Listed below are 10 point defects in crystals that contain tin together with their defect formation energy and gap between filled and empty levels, as calculated in SIESTA 5.4.2 at the PBEsol level.

| crystal | crystal structure | defect | defect formation energy (eV) | gap between filled and empty levels (eV) |
|---|---|---|---|---|
| GeSnO4 | Pmn2_1 | Ge vacancy, cell of 23 atoms | 11.1 | 0.0 |
| CdSnO3 | R32 | Sn vacancy, cell of 29 atoms | 10.2 | 0.0 |
| SnPbO3 | R3c | Pb-on-Sn antisite, cell of 30 atoms | 2.8 | 1.1 |
| SnC | I-4m2 | H interstitial, −1.5% biaxial strain in the (001) plane, cell of 33 atoms | 2.0 | 0.0 |
| Si2GeSn | Pmm2 | Sn vacancy (site 1 of 2), cell of 23 atoms | 1.6 | 0.0 |
| Si12Ge3Sn | Cm | Cu interstitial, cell of 33 atoms | 1.4 | 0.0 |
| SiGe2SnO8 | C2 | Ge interstitial, cell of 25 atoms | 0.4 | 1.9 |
| ZnCdSn2O6 | R3 | Zn-on-Cd antisite, cell of 40 atoms | −0.4 | 1.2 |
| SnPb4Te3S2 | R-3m | S-on-Te antisite (site 1 of 2), cell of 30 atoms | −0.5 | 0.3 |
| SnSiO4 | Cmmm | Si-on-Sn antisite, +1.5% biaxial strain in the (001) plane, cell of 24 atoms | −3.1 | 1.6 |

Averaged over the 6 crystals that contain oxygen, the gap between filled and empty levels is 1.0 eV. For the remaining crystals it is 0.1 eV. As a general trend, a crystal with a larger gap between filled and empty levels tends to have a lower defect formation energy. Compare the Pb-on-Sn antisite in SnPbO3 with the Cu interstitial in Si12Ge3Sn. The gap between filled and empty levels is 1.1 eV for the Pb-on-Sn antisite in SnPbO3 and 0.0 eV for the Cu interstitial in Si12Ge3Sn, so the Pb-on-Sn antisite in SnPbO3 has the larger gap between filled and empty levels, but its defect formation energy is higher: 2.8 eV against 1.4 eV.

For the defects, which are neutral, the energies are quoted relative to exchanging atoms with the pure elements.